Calculated values of mean nearest-neighbour distance, maximum zone-centre phonon frequency without LO shift and minimum optical phonon frequency are given below for 10 crystals that contain phosphorus. All calculations were performed with PBEsol in VASP 6.6.1.

| crystal | mean nearest-neighbour distance (Å) | max. phonon at Γ, no LO shift (cm⁻¹) | min. optical phonon at Γ (cm⁻¹) |
|---|---|---|---|
| B4AsP3 (Amm2) | 1.9660 | 790.4 | 169 |
| In2BAsP2 (P3m1) | 2.2864 | 696.8 | 40 |
| Al3P2N (I-4m2) | 2.1628 | 529.7 | 120 |
| SrAl2P2 (P6_3/mmc) | 2.5581 | 431.8 | 52 |
| Ca2ZnP2 (I4/mmm) | 2.4514 | 420.4 | 65 |
| Nb3AsP2 (Fdd2) | 2.5312 | 399.9 | 129 |
| MgCdPb2P4 (I-4) | 2.5571 | 353.2 | 52 |
| ZnSnP2 (I-42d) | 2.4011 | 349.7 | 80 |
| InTlP2 (R3m) | 2.5603 | 312.5 | 43 |
| SrIn2P2 (P6_3/mmc) | 2.7045 | 276.1 | 35 |

In general, the mean nearest-neighbour distance is smaller where the maximum zone-centre phonon frequency without LO shift is higher. Not all crystals follow this pattern. For SrAl2P2, the maximum zone-centre phonon frequency without LO shift is 431.8 cm⁻¹ and thus higher than the 349.7 cm⁻¹ of ZnSnP2, while the mean nearest-neighbour distance of SrAl2P2 (2.5581 Å) is larger than that of ZnSnP2 (2.4011 Å).